For 7 crystals of space group P6_3/m, we worked out the lattice parameter c, band gap and volume per atom. The method was WC, and the program was SIESTA 5.4.2. The table shows the values. The mean atomic mass follows from the formula alone. It is not a result of the calculations.

```
crystal,c (Å),band gap (eV),volume per atom (Å³),mean atomic mass (u)
LaBr3,4.4693,3.110,30.44,95
LaCl3,4.3450,3.855,26.12,61
Sn3N4,3.4701,0.000,16.97,59
V3S4,3.2115,0.000,16.18,40
Ge3N4,3.1097,1.849,12.66,39
BCl3,2.8854,1.265,24.44,29
Si3N4,2.9177,4.019,10.55,20
```

There is a trend in the table. Crystals with a higher mean atomic mass tend to have a larger volume per atom. Compare V3S4 with BCl3. The mean atomic mass is higher for V3S4 (40 u) than for BCl3 (29 u). But the volume per atom of V3S4 (16.18 Å³) is smaller than that of BCl3 (24.44 Å³). The 3 crystals that contain nitrogen have a mean volume per atom of 13.39 Å³. For the rest, the mean is 24.30 Å³.